Calculated values of work function and surface energy for films with (001) faces that contain germanium

We calculated the work function and surface energy of 13 films with (001) faces that contain germanium with PBEsol, using Quantum ESPRESSO 7.5, and collect the results in the table below.

```
crystal          crystal structure    film  work function (eV)  surface energy (J/m²)
LiGe(001)                 I4_1/amd   5.7 Å                3.52                   0.53
TiGe2(001)                    Fddd   4.4 Å                3.89                   1.58
MoGe2(001)                    Pnma   8.5 Å                4.05                   2.44
Ta3Si4Ge2(001)                C222   6.6 Å                4.29                   2.62
GeSb(001)                rock salt  14.3 Å                4.33                   0.42
MnGe(001)                    P2_13   7.0 Å                4.44                   1.64
W2MoSiGe5(001)                  C2   6.7 Å                4.50                   1.65
GeC(001)                 rock salt  10.9 Å                4.59                   0.84
Co2SiGe(001)                  P2_1   9.0 Å                4.60                   2.22
NiRuSiGe(001)                 P2_1  14.1 Å                4.75                   1.89
NiPd2RuGe2(001)              P-4m2   6.4 Å                4.79                   1.41
CoIrSiGe(001)                 P2_1   9.4 Å                4.99                   2.23
GeO2(001)                 I4_1/amd  13.7 Å                6.67                   1.89
```

Across the crystals listed, the surface energy gives no reliable indication of the work function. Among the crystals considered, Ta3Si4Ge2(001) has the highest surface energy (2.62 J/m²), whereas GeSb(001) has the lowest surface energy (0.42 J/m²). Separating the 5 crystals that contain silicon from the rest gives mean values of the surface energy of 2.12 J/m² and 1.34 J/m², respectively.